For 11 crystals that contain indium, PBE calculations in VASP yield the volume per atom and density shown in the table. Unlike the other columns, the mean atomic mass follows from the formula rather than from the calculations.

```
crystal	structure	volume per atom (Å³)	density (g/cm³)	mean atomic mass (u)
TaIn2	P6/mmm	21.0	10.8	137
Ga2InN3	P-3m1	10.8	7.6	49
In2C	C2/m	18.3	7.3	81
GaIn3Sb2N2	P-4m2	23.6	6.0	86
InTe	I4/mcm	33.6	6.0	121
Al2InN3	P1	9.9	5.9	35
In4BiSb3	I-42m	37.4	5.7	129
GaIn3Sb2N2	P4/mmm	26.8	5.3	86
Ga3InP4	Pm-3m	18.3	5.1	56
AlIn2B2As	Cm	19.8	4.9	59
In5Mo2Te	P6/mmm	47.9	3.9	112
```

In general, where the volume per atom is larger, the mean atomic mass is higher too. The trend fails for In5Mo2Te against TaIn2: In5Mo2Te leads in volume per atom (47.9 Å³ against 21.0 Å³), but its mean atomic mass is lower (112 u against 137 u).